Zirconium-doped crystals: distance to the site's neighbours, substitution energy and density of states near the Fermi level

Below are r2SCAN results for 9 zirconium-doped crystals. The calculations were run in the unnamed plane-wave code and give the distance to the site's neighbours, substitution energy and density of states near the Fermi level of each crystal.

```
crystal     crystal structure                      defect  mean distance to neighbours (Å)  substitution energy (eV)  DOS within 0.4 eV of the Fermi level (states/eV per atom)
La3ScGe3                P-6m2  Zr-doped, cell of 28 atoms                            2.686                      1.01                                                      0.508
Ta15W                   Pm-3m  Zr-doped, cell of 32 atoms                            2.944                      0.50                                                      1.223
HfMoC2                  P-3m1  Zr-doped, cell of 36 atoms                            2.347                      0.24                                                      0.338
TiVSi4                   Amm2  Zr-doped, cell of 36 atoms                            2.708                      0.15                                                      0.434
Hf3Ti3C2N4                 Cm  Zr-doped, cell of 36 atoms                            2.256                     -0.01                                                      0.288
Hf8CN4                   R-3m  Zr-doped, cell of 52 atoms                            2.283                     -0.11                                                      0.418
Ta2Nb2C3                  R3m  Zr-doped, cell of 28 atoms                            2.233                     -0.17                                                      0.339
NbMoN2                   P3m1  Zr-doped, cell of 32 atoms                            2.296                     -0.75                                                      0.293
Ta2NbN3                 P-62c  Zr-doped, cell of 36 atoms                            2.227                     -1.30                                                      0.092
```

Of all crystals listed, Zr-doped Ta15W has the highest density of states near the Fermi level (1.223 states/eV per atom). Zr-doped Ta2NbN3 has the lowest density of states near the Fermi level (0.092 states/eV per atom). There is a tendency for density of states near the Fermi level and distance to the site's neighbours to move in the same direction. Crystals with a higher density of states near the Fermi level mostly show a larger distance to the site's neighbours. Zr-doped Hf8CN4 and Zr-doped HfMoC2 run against this trend. Zr-doped Hf8CN4 has the higher density of states near the Fermi level (0.418 states/eV per atom against 0.338 states/eV per atom). Yet its distance to the site's neighbours is smaller, at 2.283 Å against 2.347 Å.

Each defect is neutral. The energies are computed with the pure elements as the source and sink of exchanged atoms.